For 10 crystals of three elements, the densities of states near the Fermi level have been calculated with LDA, using VASP. The results are collected in the table below. All calculations start from structures that had previously been relaxed with r2SCAN. The column for mean atomic mass requires no calculation, since it is determined by the formula.

| crystal | structure | mean atomic mass (u) | DOS within 0.2 eV of the Fermi level (states/eV per atom) |
|---|---|---|---|
| Hf4TiSi5 | Immm | 90.23 | 0.26 |
| Sr2MgPd2 | C2/c | 82.48 | 0.42 |
| CaPd2As2 | I4/mmm | 80.55 | 0.39 |
| CaPd2Ge2 | I4/mmm | 79.64 | 0.52 |
| LaGa5Co | P4/mmm | 78.07 | 0.36 |
| Ca2GeSn | Amm2 | 67.87 | 0.50 |
| YCu2Si2 | I4/mmm | 54.43 | 0.24 |
| HfTi5Si4 | P4/m | 53.02 | 0.81 |
| ZrTi4N5 | R-3m | 35.27 | 0.42 |
| Si5GeC4 | I-4m2 | 26.11 | 0.14 |

The values of density of states near the Fermi level are bounded by those of HfTi5Si4 and Si5GeC4, at 0.81 states/eV per atom and 0.14 states/eV per atom respectively. For these crystals, mean atomic mass and density of states near the Fermi level appear to vary independently of each other.